For 7 crystals of space group Pm that contain nitrogen, this entry gives formation energy, volume per atom and band gap as obtained from LDA calculations in VASP.

| crystal | formation energy (eV/atom) | volume per atom (Å³) | band gap (eV) |
|---|---|---|---|
| Si5GeN8 | −1.28 | 10.61 | 4.073 |
| Si5SnN8 | −1.13 | 11.19 | 2.989 |
| ZrSi5N8 | −1.38 | 11.30 | 2.636 |
| Hf2SiN4 | −1.52 | 13.90 | 2.163 |
| YScAlGaN4 | −1.50 | 12.82 | 1.870 |
| Si5PbN8 | −0.95 | 11.22 | 1.636 |
| Nb3AlGa2N8 | −0.95 | 13.92 | 0.451 |

Between Nb3AlGa2N8, at 0.451 eV, and Si5GeN8, at 4.073 eV, lie all other band gaps of the table. The volume per atom and the band gap mostly move in opposite directions in this table. Against the trend, Hf2SiN4 combines a larger volume per atom than Si5PbN8 (13.90 Å³ versus 11.22 Å³) with a larger band gap (2.163 eV versus 1.636 eV).